## Formation energy and band gap of crystals of space group Ima2 that contain germanium

The table below lists the formation energy and band gap of 7 crystals of space group Ima2 that contain germanium, calculated with PBE in GPAW.

| crystal | formation energy (eV/atom) | band gap (eV) |
|---|---|---|
| KAu4GeSn | -0.1886 | 0.0 |
| Ge2TeS3 | -0.0837 | 0.0 |
| RbNaGeAs2 | -0.3177 | 0.7 |
| Li2AlGaGe2 | -0.2701 | 0.0 |
| Zn2GeSnO6 | -1.4224 | 1.8 |
| CsNaGeAs2 | -0.3317 | 0.8 |
| KNaGeAs2 | -0.3321 | 0.7 |

Formation energy and band gap run roughly against each other: the crystals with a higher formation energy mostly have a smaller band gap. An exception is found for CsNaGeAs2 and KNaGeAs2: CsNaGeAs2 has the higher formation energy of the two (-0.3317 eV/atom against -0.3321 eV/atom), yet its band gap is larger (0.8 eV against 0.7 eV). The series KNaGeAs2 -0.3321 eV/atom, RbNaGeAs2 -0.3177 eV/atom, CsNaGeAs2 -0.3317 eV/atom differs only in one element, taken from successive rows of the same group. No steady trend in formation energy is found along it.